## Crystals with the zinc-blende structure: density of states near the Fermi level, lattice parameter a and density

Here we have calculated the density of states near the Fermi level, lattice parameter a and density for 12 crystals with the zinc-blende structure, using PBEsol as the method and GPAW as the program, and collected the results in a table.

```
crystal,DOS within 0.2 eV of the Fermi level (states/eV per atom),a (Å),density (g/cm³)
CeTe,5.4,7.084,5.00
NaAs,2.1,6.475,2.40
KC,3.4,6.387,1.30
SnP,1.0,6.110,4.36
AgSe,0.8,5.843,6.22
TaAs,1.1,5.740,8.99
PtSe,0.9,5.619,10.26
RhGe,0.4,5.434,7.27
MoP,1.0,5.362,5.47
CoSi,0.5,5.042,4.51
WN,0.9,4.618,13.35
CoN,0.7,4.213,6.48
```

The density of states near the Fermi level and the lattice parameter a generally go up together here: where the density of states near the Fermi level is higher, the lattice parameter a is usually larger too. An exception can be found in MoP and AgSe. With 1.0 states/eV per atom, MoP has a higher density of states near the Fermi level than AgSe with 0.8 states/eV per atom, yet its lattice parameter a (5.362 Å) is smaller than the lattice parameter a of AgSe (5.843 Å).